## Band gap and effective hole mass for crystals of three elements

We calculated the band gap and effective hole mass of 10 crystals of three elements. The method was PBE+D3(BJ), and the program was VASP 6.6.1. The results are in the table. The crystal structures had been relaxed with PBEsol before these calculations. Unlike the other columns, the mean atomic mass was not computed. It was derived from the formula.

```
crystal,band gap (eV),hole mass (mₑ),mean atomic mass (u)
Zn4Te3S (Cc),0.963,0.2,84.55
Zn5Se4S (R3m),1.405,0.3,67.48
Al2AsP (Cc),1.455,0.3,39.96
Tl3Cu5O4 (Cm),0.311,0.5,82.91
CdHg2Te3 (C2),0.465,0.5,149.40
GeSnS4 (I-4),2.078,0.6,53.26
Ge2SiN4 (R3m),2.035,0.7,32.77
Al4N3F3 (C2),3.028,1.9,20.69
BaLi4N2 (I4_1/amd),0.753,2.0,27.59
LiH2N (I-4),3.397,4.2,5.74
```

Band gap and mean atomic mass tended to move in opposite directions. A larger band gap usually came with a lower mean atomic mass. Compare GeSnS4 with BaLi4N2. The band gap of GeSnS4 was 2.078 eV, that of BaLi4N2 was 0.753 eV. The mean atomic mass came to 53.26 u and 27.59 u. So the mean atomic mass of GeSnS4 was higher, against the tendency. Among the crystals that contain nitrogen, 4 in all, the band gap averaged 2.303 eV. The remaining crystals averaged 1.113 eV.